**Crystals that contain phosphorus and their calculated band gaps**

Calculated values of the band gaps are reported for 11 crystals that contain phosphorus. VASP was used throughout, with HSE06 as the method. The structures used here were obtained from a preceding relaxation with PBEsol. The mean atomic mass is included for reference and is derived from the chemical formula rather than from the calculations.

| crystal | mean atomic mass (u) | band gap (eV) |
|---|---|---|
| Al2In2Bi3P (Pmm2) | 117.69 | 0.00 |
| WP (WC type) | 107.41 | 0.00 |
| In6As5P (P3m1) | 91.21 | 0.56 |
| Ga2In4Sb3P3 (P3m1) | 88.08 | 0.00 |
| InP (WC type) | 72.90 | 0.00 |
| Y4SbP3 (Pm-3m) | 71.29 | 0.00 |
| Al8Sb4AsP3 (I-4m2) | 54.42 | 1.29 |
| Al2GaP3 (Imm2) | 36.10 | 2.30 |
| MgZnPF (P-6m2) | 34.91 | 1.08 |
| P2S5 (Fdd2) | 31.75 | 2.51 |
| CaBe2P2 (P-3m1) | 24.01 | 1.38 |

In most cases, the band gap is smaller where the mean atomic mass is higher. This tendency does not hold for In6As5P and Y4SbP3. Although In6As5P has the higher mean atomic mass of the two (91.21 u against 71.29 u), its band gap, 0.56 eV, is larger than that of Y4SbP3, 0.00 eV.